Values of minimum direct gap and ionisation energy across films with (001) faces

What follows are 9 films with (001) faces with their minimum direct gap and ionisation energy. Every value comes from our own PBEsol calculations in VASP 6.6.1.

```
crystal          crystal structure                    film  minimum direct gap (eV)  ionisation energy (eV)
Si(001)                    diamond        21.8 Å, H-capped                      0.7                     4.8
SnO2(001)                     Pbcn                   7.9 Å                      0.7                     7.3
SiO2(001)                   rutile                   9.4 Å                      2.5                     6.7
Sn(001)                    diamond         4.9 Å, H-capped                      1.7                     5.4
TiO2(001)                   rutile                   7.4 Å                      1.6                     5.7
Zn3W3Se4O8(001)                  –  7 Å, Se at the surface                      0.7                     4.8
GeSnO4(001)                 I4_1/a                   5.4 Å                      1.5                     7.8
LaBiO4(001)                      –  10 Å, O at the surface                      0.7                     5.8
SrHfO3(001)                   Pnma                   5.7 Å                      3.3                     5.3
```

Plotting the minimum direct gap against the ionisation energy for this set gives no clear pattern. For Sn(001) the ionisation energy is 5.4 eV and the minimum direct gap is 1.7 eV. For SrHfO3(001) the ionisation energy is almost the same, 5.3 eV, but the minimum direct gap is 3.3 eV.